Calculated lattice parameter c and mean nearest-neighbour distance: crystals of space group P6_3/m

This table covers 9 crystals of space group P6_3/m. For each crystal it gives lattice parameter c and mean nearest-neighbour distance, as calculated with PBE in GPAW 26.7.0.

| crystal | c (Å) | mean nearest-neighbour distance (Å) |
|---|---|---|
| Ge3N4 | 3.124 | 1.8601 |
| Sn3N4 | 3.463 | 2.0464 |
| V3Te4 | 3.548 | 2.6700 |
| Ti3Se4 | 3.563 | 2.5630 |
| Ge3P4 | 3.899 | 2.3748 |
| Si3As4 | 3.948 | 2.4087 |
| NaMo3Se3 | 4.505 | 2.7202 |
| InMo3Se3 | 4.514 | 2.7402 |
| TlMo3Te3 | 4.606 | 2.8721 |

The lattice parameter c is largest for TlMo3Te3 (4.606 Å). It is smallest for Ge3N4 (3.124 Å). A larger mean nearest-neighbour distance mostly goes with a larger lattice parameter c. This is a tendency, not a strict rule. One exception is V3Te4. Its mean nearest-neighbour distance of 2.6700 Å exceeds the 2.3748 Å of Ge3P4. Its lattice parameter c, 3.548 Å, is nevertheless smaller than the 3.899 Å of Ge3P4. In the table, 3 crystals contain molybdenum. Their mean lattice parameter c is 4.542 Å, against 3.591 Å for the rest.